**Crystals with the cubic perovskite structure that contain oxygen: formation energy, elastic constant C12 and lattice parameter a**

Here we look at 10 crystals with the cubic perovskite structure that contain oxygen. Their formation energy, elastic constant C12 and lattice parameter a were calculated with PBEsol, using SIESTA 5.4.2, and are collected in the table.

<table>
<tr><th>crystal</th><th>formation energy (eV/atom)</th><th>C12 (GPa)</th><th>a (Å)</th></tr>
<tr><td>SrWO3</td><td>-2.567</td><td>104</td><td>3.98</td></tr>
<tr><td>BaNbO3</td><td>-3.180</td><td>100</td><td>4.08</td></tr>
<tr><td>SrZrO3</td><td>-3.438</td><td>78</td><td>4.13</td></tr>
<tr><td>GeSnO3</td><td>-1.010</td><td>83</td><td>4.04</td></tr>
<tr><td>MgTaO3</td><td>-2.411</td><td>105</td><td>3.97</td></tr>
<tr><td>BaWO3</td><td>-2.586</td><td>113</td><td>4.03</td></tr>
<tr><td>CaWO3</td><td>-2.449</td><td>106</td><td>3.94</td></tr>
<tr><td>PbTiO3</td><td>-2.485</td><td>128</td><td>3.93</td></tr>
<tr><td>AgMoO3</td><td>-1.548</td><td>133</td><td>3.88</td></tr>
<tr><td>SrHfO3</td><td>-3.534</td><td>78</td><td>4.10</td></tr>
</table>

The series CaWO3 106 GPa, SrWO3 104 GPa, BaWO3 113 GPa shows that the elastic constant C12 need not vary steadily down a group. If we order the crystals by elastic constant C12, the lattice parameter a mostly falls along the list. A case that runs against it is BaWO3, whose elastic constant C12 of 113 GPa exceeds the 105 GPa of MgTaO3, while its lattice parameter a of 4.03 Å is larger than the value for MgTaO3, 3.97 Å.